## Table of minimum direct gaps: crystals of four elements

The following 6 crystals of four elements were calculated with LAK in VASP 6.6.1, and the table reports their minimum direct gaps. The geometries were taken from an earlier relaxation performed with r2SCAN. The mean atomic mass column follows from the formula of each crystal and is included for reference.

```
crystal	structure	mean atomic mass (u)	minimum direct gap (eV)
Li2NbVO6	P4/m	25	1.4
Mg4SnSe3S2	R-3m	52	2.6
TiAl2PbO6	I-42m	41	1.5
MgCdHg2Te4	Pmm2	131	0.7
CsYBr2Cl2	R3m	75	4.7
Ba3ZrHf2O9	P4/mmm	67	4.3
```

No clear relation between the mean atomic mass and the minimum direct gap is apparent in this table. Among the crystals listed, CsYBr2Cl2 has the largest minimum direct gap, at 4.7 eV, while MgCdHg2Te4 has the smallest, at 0.7 eV.